# Results for crystals that contain lead: volume per atom, density and net spin moment per atom

For 9 crystals that contain lead, the table gives the volume per atom, density and net spin moment per atom. The values come from calculations with PBEsol, carried out in VASP. The formula alone fixes the mean atomic mass listed in the table.

\begin{tabular}{lrrrrr}
\hline
crystal & structure & volume per atom (Å³) & density (g/cm³) & net moment per atom (μB) & mean atomic mass (u) \\
\hline
FeCoCuPb & F-43m & 14.0 & 11.4 & 1.01 & 96.4 \\
Fe12SnPbBi2 & P-6m2 & 14.3 & 10.3 & 1.82 & 88.4 \\
TiSnPbC & P3m1 & 20.4 & 7.8 & 0.26 & 96.4 \\
LaV2PbO5 & P4/mmm & 12.5 & 7.8 & 0.27 & 58.7 \\
SrRu2PbO6 & I-42m & 12.0 & 8.2 & 0.29 & 59.3 \\
ErZnPb & half-Heusler & 24.5 & 9.9 & 0.77 & 146.6 \\
Fe6PbBi & P-6m2 & 14.6 & 10.7 & 1.84 & 93.9 \\
Sr2RuPbO6 & P4/mmm & 13.8 & 7.0 & 0.24 & 58.0 \\
NbCrPb & P-62m & 18.0 & 10.8 & 0.67 & 117.4 \\
\hline
\end{tabular}

- The net spin moment per atom broadly follows the density.
- Compare FeCoCuPb with Fe6PbBi. The density is 11.4 g/cm³ for FeCoCuPb and 10.7 g/cm³ for Fe6PbBi. The net spin moment per atom, however, is 1.01 μB for FeCoCuPb and 1.84 μB for Fe6PbBi, so it is smaller for FeCoCuPb.
- The tendency also fails for NbCrPb and Fe12SnPbBi2. The density is higher for NbCrPb (10.8 g/cm³) than for Fe12SnPbBi2 (10.3 g/cm³). The net spin moment per atom, by contrast, is smaller for NbCrPb (0.67 μB) than for Fe12SnPbBi2 (1.82 μB).
- For the 3 crystals that contain iron, the mean net spin moment per atom is 1.56 μB. It is 0.42 μB for all other crystals.